This table collects calculated band gap and effective electron mass for 12 crystals that contain chlorine. The calculations used LAK and were carried out in VASP. Geometries come from a prior relaxation with r2SCAN. The column for mean atomic mass is derived from the formula of each crystal and involves no calculation.

```
crystal      structure  band gap (eV)  electron mass (mₑ)  mean atomic mass (u)
MgCl2           Pna2_1            6.0                0.44                 31.74
Mg3ZnCl8            P1            5.7                0.45                 35.16
MgZn3Cl8            P1            5.1                0.45                 42.00
ZnCl2           Pna2_1            4.9                0.44                 45.43
Sr2Cl2O           Cmmm            3.8                0.60                 52.43
CsCuCl2         P4/nmm            2.1                0.34                 66.84
SrAgSCl         P4/nmm            2.0                0.36                 65.75
Ca6Sb3Br2Cl       P31m            1.8                0.37                 66.75
Ca6Bi3Br2Cl       P31m            1.2                0.25                 88.56
Cd4CCl4         I4/mmm            1.2                0.18                 67.05
Ba2TlPCl2        P-6m2            0.7                1.12                 96.82
K2InAuCl6        Fm-3m            0.3                0.25                 60.27
```

Across the table, MgCl2 is at the top end of the band gap range with 6.0 eV, and K2InAuCl6 is at the bottom end with 0.3 eV. Ranked by band gap, the crystals largely fall in the reverse order in mean atomic mass, but the match is not exact. Compare CsCuCl2 and K2InAuCl6: the band gap is 2.1 eV for CsCuCl2 and 0.3 eV for K2InAuCl6, so CsCuCl2 has the larger band gap. Its mean atomic mass is nevertheless higher, at 66.84 u against 60.27 u. A mean band gap of 5.6 eV is found for the 3 crystals that contain magnesium. The other crystals average 2.0 eV.